Densities in a set of crystals of space group P6_3/mmc that contain sulfur

Here we look at 9 crystals of space group P6_3/mmc that contain sulfur. Their densities were calculated with MACE-MPA-0, using MACE, and are given in the table. The mean atomic mass column is simply worked out from each formula.

| crystal | density (g/cm³) | mean atomic mass (u) |
|---|---|---|
| Hf9W4S | 14.2 | 170 |
| NaLiS2 | 2.0 | 24 |
| Zr2CS | 6.1 | 57 |
| BaTiS3 | 4.0 | 56 |
| GaCuS2 | 4.2 | 49 |
| BaZrS3 | 4.1 | 65 |
| BaHfS3 | 5.2 | 82 |
| SrSnS3 | 3.9 | 61 |
| SrVS3 | 3.7 | 47 |

The density ranges from 2.0 g/cm³ for NaLiS2 up to 14.2 g/cm³ for Hf9W4S. Crystals with a higher density mostly also have a higher mean atomic mass.

GaCuS2 and SrSnS3 depart from this pattern. The density is higher for GaCuS2 (4.2 g/cm³) than for SrSnS3 (3.9 g/cm³), yet the mean atomic mass of GaCuS2, at 49 u, is lower than the 61 u found for SrSnS3. SrSnS3 is less dense than GaCuS2 because its volume per atom of 25.490 Å³ is larger than the 19.616 Å³ of GaCuS2. The bigger volume more than cancels out the heavier atoms. Zr2CS compared with BaZrS3 does not follow the tendency either. With 6.1 g/cm³ against 4.1 g/cm³, Zr2CS has the higher density, yet Zr2CS has a mean atomic mass of 57 u, which is lower than the 65 u we got for BaZrS3. Density is the mean atomic mass over the volume per atom. For BaZrS3 the atoms are heavier than for Zr2CS, but they also take up more room (26.550 Å³ against 15.508 Å³), and this is why BaZrS3 ends up less dense. The density rises steadily along BaTiS3 4.0 g/cm³, BaZrS3 4.1 g/cm³, BaHfS3 5.2 g/cm³, where one element moves down its group of the periodic table.